**Computed density of states near the Fermi level and work function across films that contain titanium**

Here we compare density of states near the Fermi level and work function for 7 films that contain titanium. The values come from calculations with WC, run in SIESTA. Structure relaxation was done separately, with LDA.

| crystal | crystal structure | film | DOS within 0.2 eV of the Fermi level (states/eV per atom) | work function (eV) |
|---|---|---|---|---|
| HfTi2CN2(10-10) | P-3m1 | 5.3 Å | 0.5 | 3.62 |
| TiN(110) | rock salt | 8.9 Å | 0.4 | 2.86 |
| TiAg(110) | P4/nmm | 6.0 Å | 1.2 | 3.75 |
| Ti4Al(10-10) | – | 13 Å, Al at the surface | 1.0 | 4.42 |
| Ti3NbN4(11-20) | R-3m | 6.0 Å | 0.5 | 3.10 |
| Ti4Ta(10-10) | – | 13 Å, Ta at the surface | 1.3 | 3.82 |
| Ti4Nb(10-10) | – | 13 Å, Nb at the surface | 1.4 | 3.68 |

Density of states near the Fermi level spans from 0.4 states/eV per atom for TiN(110) to 1.4 states/eV per atom for Ti4Nb(10-10). So Ti4Nb(10-10) has the highest density of states near the Fermi level and TiN(110) the lowest density of states near the Fermi level. Crystals with a larger work function mostly have a higher density of states near the Fermi level as well. The trend is not strict. Take Ti4Al(10-10) and Ti4Nb(10-10). Ti4Al(10-10) has the larger work function, 4.42 eV against 3.68 eV. But its density of states near the Fermi level is lower, 1.0 states/eV per atom against 1.4 states/eV per atom. By work function, HfTi2CN2(10-10) and Ti4Nb(10-10) are almost equal (3.62 eV and 3.68 eV). By density of states near the Fermi level, they are not: 0.5 states/eV per atom against 1.4 states/eV per atom.